**Table of effective electron mass and shear modulus for crystals that contain bismuth**

The data cover 10 crystals that contain bismuth. Their effective electron mass and shear modulus were computed in Quantum ESPRESSO 7.5 at the PBEsol level.

| crystal | electron mass (mₑ) | shear modulus (GPa) |
|---|---|---|
| GaBiO3 (cubic perovskite) | 0.2 | 99 |
| Li2NbBiO6 (R-3) | 0.7 | 77 |
| LiBiO3 (R3c) | 0.5 | 66 |
| NbRuBi (half-Heusler) | 0.3 | 51 |
| BiCN2F (Cmcm) | 0.6 | 41 |
| Al3BiAs2 (Imm2) | 0.1 | 33 |
| NaBiS2 (R-3m) | 0.2 | 26 |
| Li3BiO4 (I-42m) | 0.5 | 25 |
| K4Ag2BiAs (Amm2) | 0.2 | 9 |
| Tl3BiSe3 (R3m) | 0.4 | 9 |

Among the crystals, 4 contain oxygen. Their mean shear modulus is 67 GPa, against 28 GPa for the rest. No clear link between the shear modulus and the effective electron mass appears in these data.